The table below lists the formation energy and density of 19 crystals of four elements, all calculated with LDA in GPAW.

```
crystal              formation energy (eV/atom)  density (g/cm³)
BaCdAsF (P4/nmm)                         -1.953             6.55
TaAl5Si2C4 (P-3m1)                       -0.021             4.92
Hf4Si3GeS4 (I-42m)                       -1.321             8.62
Si3GeSe4S4 (P1)                          -0.485             3.63
TaNbVC3 (P3m1)                           -0.592             9.93
Hf2NiRuSi2 (R-3m)                        -0.399             9.57
BaZnAsF (P4/nmm)                         -1.978             6.14
TaMnAlPt (F-43m)                         -0.401            13.59
Zn2CdTe2Se (I-4m2)                       -0.439             5.99
ZrTiCl2F2 (P-6m2)                        -2.095             3.44
Ti3Ir3Si2Ge (P-62m)                      -0.890            10.97
AlGaSbP (P3m1)                           -0.203             4.32
Lu2Au2GeSn (P3m1)                        -0.817            12.80
LuZnAgP2 (P3m1)                          -0.664             7.76
K2WPbF12 (Cmmm)                          -2.693             4.52
MgZnCd2Se4 (P3m1)                        -0.729             5.21
Y6GaPbC2 (P4/mmm)                        -0.619             6.35
ZnCd2SeS2 (Cm)                           -0.691             5.26
ZrSnPb2O6 (Fm-3m)                        -2.250             8.95
```

- Of the crystals in the table, TaAl5Si2C4 has the highest formation energy, -0.021 eV/atom, and K2WPbF12 the lowest, -2.693 eV/atom.
- For this set, the formation energy and the density appear to be unrelated.
- Of the crystals in the table, 4 contain fluorine. Their mean formation energy is -2.180 eV/atom, compared with -0.701 eV/atom for all the others.